## Films with (0001) faces: work function, density of states near the Fermi level and mean nearest-neighbour distance

The values in this table are calculated work function, density of states near the Fermi level and mean nearest-neighbour distance for 11 films with (0001) faces, obtained with LDA as implemented in SIESTA.

```
crystal,crystal structure,film,work function (eV),DOS within 0.2 eV of the Fermi level (states/eV per atom),mean nearest-neighbour distance (Å)
Tl3Cd2(0001),–,"14 Å, Cd at the surface",3.938,0.5,3.17
Ti3Sn(0001),–,"7 Å, Sn at the surface",4.080,2.0,2.81
Tc(0001),–,"9 Å, Tc at the surface",4.628,0.8,2.56
Co3Ni2(0001),–,"10 Å, Ni at the surface",4.977,1.2,2.38
Co(0001),–,"10 Å, Co at the surface",5.005,1.0,2.37
TcW(0001),–,"9 Å, W at the surface",5.067,1.3,2.69
Co3Cu2(0001),–,"10 Å, Cu at the surface",5.182,0.9,2.41
Cu(0001),hcp,16.6 Å,5.206,0.3,2.48
Mg3Ni2O5(0001),–,"11 Å, Ni at the surface",5.237,0.6,2.02
Co2Cu5(0001),–,"14 Å, Co at the surface",5.278,0.8,2.46
Co3Pd2(0001),–,"10 Å, Pd at the surface",5.413,1.1,2.42
```

The work function and the density of states near the Fermi level show no clear relation in this table. The mean density of states near the Fermi level is 0.7 states/eV per atom for the 3 crystals that contain copper and 1.1 states/eV per atom for the others.